Effective hole mass and effective electron mass computed for a set of sheets that contain selenium

The table lists 14 sheets that contain selenium with their effective hole mass and effective electron mass. We calculated these values with GLLB-SC, using GPAW. The geometries come from an earlier relaxation with rev-vdW-DF2.

| crystal | form | hole mass (mₑ) | electron mass (mₑ) |
|---|---|---|---|
| PbSe | single layer | 0.160 | 0.15 |
| Sn2SeS | 2 layers | 0.325 | 0.18 |
| GeSnSe2 | 2 layers | 0.331 | 0.21 |
| Ge4TeSeS2 | 2 layers | 0.535 | 0.22 |
| Ge2Sn2Se3S | single layer | 0.238 | 0.23 |
| Ge2SeS | single layer | 0.314 | 0.29 |
| WTeSe | single layer | 0.444 | 0.34 |
| W2Te3Se | single layer | 0.443 | 0.37 |
| GeSnSeS | 2 layers | 0.520 | 0.50 |
| Mo2SeS3 | 2 layers | 1.263 | 0.51 |
| MoSe2 | single layer | 0.623 | 0.54 |
| MoTeSe | 3 layers | 0.891 | 0.62 |
| PdPtSe2S2 | single layer | 0.849 | 1.00 |
| PdSeO3 | single layer | 2.202 | 3.06 |

- We observe a positive trend between the effective electron mass and the effective hole mass. Exceptions may occur.
- An exception appears for W2Te3Se and Ge4TeSeS2. Their effective electron masses are 0.37 mₑ and 0.22 mₑ, so the effective electron mass of W2Te3Se is larger. Their effective hole masses are 0.443 mₑ and 0.535 mₑ, so the effective hole mass of W2Te3Se is smaller.
- The effective hole mass reaches its maximum of 2.202 mₑ for PdSeO3. Its minimum, 0.160 mₑ, belongs to PbSe.